### Point defects in crystals that contain oxygen: change in volume per atom, density of states near the Fermi level and distance to the site's neighbours

What follows is a table of 9 point defects in crystals that contain oxygen. The change in volume per atom, density of states near the Fermi level and distance to the site's neighbours in it were calculated at the HSE06 level with the unnamed plane-wave code.

| crystal | crystal structure | defect | change in volume (%) | DOS within 0.4 eV of the Fermi level (states/eV per atom) | mean distance to neighbours (Å) |
|---|---|---|---|---|---|
| NbO | Pm-3m | 4.17% W | -0.3 | 0.30 | 2.067 |
| Nb4O5 | P4_2/nmc | 5% N | -0.2 | 0.20 | 2.124 |
| IrO2 | rutile | Zn-doped, cell of 24 atoms | 0.3 | 0.32 | 2.032 |
| BaRuO3 | P6_3mc | 16.7% F | 0.4 | 0.22 | 2.166 |
| Ba3TiTa2O9 | P-3m1 | Cl-doped, cell of 45 atoms | 2.8 | 0.22 | 2.403 |
| CoPtO2 | R-3m | Au-doped, cell of 28 atoms | 4.4 | 0.08 | 2.110 |
| RuO2 | P4_2/mnm | Si-doped, cell of 24 atoms | 5.1 | 0.37 | 2.186 |
| CdO | rock salt | 12.5% As | 9.1 | 0.26 | 2.543 |
| VO2 | P4_2/mnm | S-doped, cell of 24 atoms | 14.4 | 0.00 | 2.398 |

As a rough rule, crystals with a larger change in volume per atom here also tend to have a larger distance to the site's neighbours, though not in every case. Au-doped CoPtO2 and BaRuO3 with 16.7% F go against the trend. The change in volume per atom is larger for Au-doped CoPtO2 (4.4 % versus 0.4 %), but the distance to the site's neighbours of Au-doped CoPtO2 (2.110 Å) is smaller than that of BaRuO3 with 16.7% F (2.166 Å).